**Crystals that contain phosphorus: minimum optical phonon frequency, mean nearest-neighbour distance, maximum zone-centre phonon frequency without LO shift and effective hole mass**

Computed with PBE+D3(BJ) (CP2K 2026.2): minimum optical phonon frequency, mean nearest-neighbour distance, maximum zone-centre phonon frequency without LO shift and effective hole mass for 15 crystals that contain phosphorus.

| crystal | min. optical phonon at Γ (cm⁻¹) | mean nearest-neighbour distance (Å) | max. phonon at Γ, no LO shift (cm⁻¹) | hole mass (mₑ) |
|---|---|---|---|---|
| GaInP2 (R3m) | 86.88 | 2.4127 | 354.2 | 0.156 |
| Al2SbP (R3m) | 69.65 | 2.4407 | 420.1 | 0.231 |
| AlGaInP3 (Imm2) | 76.57 | 2.3990 | 433.9 | 0.236 |
| Al4As3P (P-43m) | 96.77 | 2.4120 | 404.8 | 0.266 |
| Al4As3P (Cm) | 73.66 | 2.4078 | 418.3 | 0.268 |
| Al4As3P (P-4m2) | 83.40 | 2.4253 | 436.2 | 0.269 |
| Al4As3P (I-42m) | 101.49 | 2.4051 | 412.6 | 0.269 |
| B2PN (P-4m2) | 415.91 | 1.7295 | 925.5 | 0.276 |
| Al3As2P (P3m1) | 67.20 | 2.4069 | 435.0 | 0.276 |
| Al2AsP (R3m) | 88.64 | 2.3869 | 425.8 | 0.287 |
| Al5As3P2 (R3m) | 54.94 | 2.4001 | 459.7 | 0.294 |
| Al4AsP3 (Amm2) | 84.39 | 2.3728 | 437.7 | 0.313 |
| Al4AsP3 (P-43m) | 118.11 | 2.3783 | 433.4 | 0.321 |
| Al4AsP3 (R3m) | 69.48 | 2.3712 | 466.6 | 0.348 |
| AlPTe2S2 (C2) | 48.48 | 2.2559 | 504.6 | 0.879 |

- Where the effective hole mass is larger, the mean nearest-neighbour distance is mostly smaller.
- Al4AsP3 (P-43m) and B2PN go against this: Al4AsP3 (P-43m) has the larger effective hole mass (0.321 mₑ vs 0.276 mₑ), yet its mean nearest-neighbour distance is larger (2.3783 Å vs 1.7295 Å).
- AlPTe2S2 tops the table in effective hole mass with 0.879 mₑ, while GaInP2 sits at the bottom with 0.156 mₑ.